All values in the table are calculated. They cover the band gap, effective hole mass and density of 18 crystals that contain phosphorus and come from optB88-vdW runs in CP2K.

\begin{tabular}{lrrrr}
\hline
crystal & structure & band gap (eV) & hole mass (mₑ) & density (g/cm³) \\
\hline
Na3P & ReO3 type & 0.40 & 1.40 & 0.995 \\
Sn2PF & Pmn2\_1 & 0.71 & 0.64 & 4.673 \\
Al3InAs2P2 & P3m1 & 0.86 & 0.24 & 3.591 \\
Cu3P & ReO3 type & 0.87 & 0.76 & 4.242 \\
AlGa2As2P & I-4m2 & 0.93 & 0.14 & 4.202 \\
ZnGeP2 & I-42d & 1.01 & 0.17 & 3.986 \\
Al3GaAs2P2 & P3m1 & 1.24 & 0.23 & 3.382 \\
Zn2SiGeP4 & I-4 & 1.24 & 0.27 & 3.666 \\
BaSrLi2P2 & Imm2 & 1.24 & 0.33 & 3.449 \\
Al6GaAs6P & R3m & 1.32 & 0.22 & 3.637 \\
Sr2PCl & R-3m & 1.47 & 0.71 & 3.337 \\
Ag3P & ReO3 type & 1.54 & 0.68 & 5.153 \\
SrPbPI & R3m & 1.56 & 0.82 & 5.481 \\
AlGa4P5 & I-4m2 & 1.57 & 0.22 & 3.644 \\
YPS4 & I-4 & 1.59 & 0.67 & 2.955 \\
Al4As3P & P-43m & 1.61 & 0.26 & 3.309 \\
Al3As2P & I-4m2 & 1.72 & 0.28 & 3.205 \\
Ca2PCl & R-3m & 1.73 & 0.73 & 2.394 \\
\hline
\end{tabular}

Na3P has the largest effective hole mass in the table (1.40 mₑ), and AlGa2As2P the smallest effective hole mass (0.14 mₑ). Across these crystals, the density shows no clear trend with the effective hole mass. Ag3P and YPS4 are close in effective hole mass, 0.68 mₑ against 0.67 mₑ, but not in density, 5.153 g/cm³ against 2.955 g/cm³. The 7 crystals that contain aluminium have a mean effective hole mass of 0.23 mₑ, against 0.65 mₑ for the rest.